The table lists the maximum shift of a host atom and outward shift of the neighbours of 18 point defects in crystals that contain germanium, calculated with Tersoff in LAMMPS.

| crystal | crystal structure | defect | max. shift of a host atom (Å) | mean outward shift of neighbours (Å) |
|---|---|---|---|---|
| SiGe6 | R-3m | Si vacancy, cell of 55 atoms | 2.454 | -0.59 |
| Si7Ge | R3 | Ge vacancy, cell of 31 atoms | 1.176 | -0.42 |
| Si2Ge3 | R-3m | Ge vacancy (next to 4 Si), cell of 29 atoms | 0.620 | -0.12 |
| Si13Ge | R3m | Si vacancy (site 2 of 13), cell of 41 atoms | 0.581 | -0.07 |
| Si2Ge | P3m1 | Si-on-Ge antisite (site 2 of 4), cell of 36 atoms | 0.035 | -0.03 |
| SiGe | P3m1 | Si-on-Ge antisite (next to 3 Ge and 1 Si), cell of 32 atoms | 0.037 | -0.03 |
| SiGe5 | P3m1 | Ge-on-Si antisite, cell of 24 atoms | 0.034 | 0.03 |
| SiGe7 | R3m | Ge-on-Si antisite, cell of 32 atoms | 0.032 | 0.03 |
| Si7Ge5 | P3m1 | Ge-on-Si antisite (site 4 of 7), cell of 48 atoms | 0.036 | 0.03 |
| Si3Ge | P-4m2 | Ge-on-Si antisite (next to 4 Si), cell of 32 atoms | 0.034 | 0.03 |
| Si5Ge2 | Cm | Ge-on-Si antisite (site 2 of 10), cell of 42 atoms | 0.036 | 0.03 |
| Si11Ge3 | R3m | Ge vacancy (next to 4 Ge), cell of 41 atoms | 0.137 | 0.06 |
| Si3Ge5 | R3m | Si vacancy (site 2 of 3), cell of 31 atoms | 0.150 | 0.13 |
| SiGe3 | P3m1 | Si vacancy (site 2 of 2), cell of 31 atoms | 0.138 | 0.13 |
| Si5Ge7 | R3 | Si vacancy (site 5 of 5), cell of 23 atoms | 0.150 | 0.14 |
| SiGe2 | C2/m | Ge vacancy (next to 3 Ge and 1 Si), +0.5% biaxial strain in the (001) plane, cell of 35 atoms | 0.203 | 0.15 |
| Si3Ge7 | R3m | Si vacancy (site 3 of 3), cell of 29 atoms | 0.165 | 0.16 |
| Si5Ge3 | Pmm2 | Si vacancy (next to 2 Ge and 2 Si), +1.5% biaxial strain in the (001) plane, cell of 31 atoms | 0.299 | 0.24 |

The Si vacancy in Si5Ge3 has the largest outward shift of the neighbours in the table, 0.24 Å, and the Si vacancy in SiGe6 the smallest, -0.59 Å. These data show no clear trend of outward shift of the neighbours with maximum shift of a host atom.